**Fermi velocities in a set of crystals that contain carbon**

Here are 16 crystals that contain carbon. The columns show Fermi velocities. These are calculated values. The method is revPBE, and the program is FLEUR. The crystal structures were relaxed beforehand with PBEsol. The atomic mass column needs no calculation. The formula fixes it.

```
crystal  structure  mean atomic mass (u)  mean Fermi velocity (×10⁵ m/s)
HfTaC2      P4/mmm                    96                            7.99
HfMoCN        P3m1                    75                            3.56
TiTaC2      P4/mmm                    63                            6.87
GeSn2C       P-4m2                    81                            3.79
ZrC      rock salt                    52                            5.65
HfCrCN        P3m1                    64                            3.07
ZrTiC          R3m                    50                            3.28
HfWCN         P3m1                    97                            3.63
TaC      rock salt                    96                            9.64
ZrHfC          R3m                    94                            3.91
ZrNbC          R3m                    65                            3.83
NbC      rock salt                    52                            8.15
Ti2CN       P4/mmm                    30                            6.08
GeC      rock salt                    42                            6.87
CrMoC2       P-3m1                    43                            2.94
ZrVC           R3m                    51                            3.07
```

Among these crystals, TaC has the highest Fermi velocity. CrMoC2 has the lowest one. The mean atomic mass and the Fermi velocity show no clear relation in this table.

Averages help here. The 3 crystals that contain tantalum reach a mean Fermi velocity of 8.17 ×10⁵ m/s. The rest give a mean of 4.45 ×10⁵ m/s. Compare TiTaC2 with HfCrCN. The mean atomic mass is almost equal, 63 u against 64 u. The Fermi velocity is not: 6.87 ×10⁵ m/s against 3.07 ×10⁵ m/s. Consider HfCrCN 3.07 ×10⁵ m/s, HfMoCN 3.56 ×10⁵ m/s, HfWCN 3.63 ×10⁵ m/s. One element is replaced by the next in its group. The Fermi velocity goes up each time.